### Change in volume per atom and maximum gap near the Fermi level of point defects in crystals that contain titanium

For 16 point defects in crystals that contain titanium we calculated the change in volume per atom and maximum gap near the Fermi level with PBEsol, using Quantum ESPRESSO. The results are collected in the table below.

```
crystal	crystal structure	defect	change in volume (%)	max. gap near the Fermi level (eV)
Ba2TiSnO6	P4mm	16.7% F	9.71	1.6
PbTiO3	P4mm	25% Sc	3.53	2.0
ZrHfTi2O8	Imm2	Bi-doped, cell of 36 atoms	3.46	1.1
TiO2	Pnma	Nb-doped, cell of 24 atoms	2.78	2.8
Hf3TiO8	P-43m	La-doped, cell of 48 atoms	2.72	3.4
BaTi2PbO6	Pmm2	16.7% N	1.86	0.9
Sr2ZrTiO6	I4/m	8.33% F	1.29	2.9
BaSrTi2O6	I4mm	16.7% N	1.28	0.5
Sr2HfTiO6	I4/m	Nb-doped, cell of 40 atoms	1.25	2.9
Li2Ti6O13	C2/m	3.85% N	0.52	2.2
BaTiO3	Pmm2	Fe-doped, −3% biaxial strain in the (100) plane, cell of 40 atoms	0.45	0.3
HfTiPb2O6	Pmm2	8.33% F	0.41	2.5
HfTiO4	C2	5% F	0.36	2.8
Sr3Ti2O7	I4/mmm	Ca-doped, cell of 48 atoms	-0.43	1.9
SrTiO3	cubic perovskite	12.5% V	-0.74	1.4
TiSiO4	F-43m	Al-doped, cell of 24 atoms	-1.62	4.0
```

The largest change in volume per atom in the table is that of Ba2TiSnO6 with 16.7% F (9.71 %), and the smallest is that of Al-doped TiSiO4 (−1.62 %). No clear relationship between the change in volume per atom and the maximum gap near the Fermi level is apparent in this table. Sr2ZrTiO6 with 8.33% F and BaSrTi2O6 with 16.7% N have almost the same change in volume per atom (1.29 % and 1.28 %) but clearly different values of the maximum gap near the Fermi level (2.9 eV and 0.5 eV).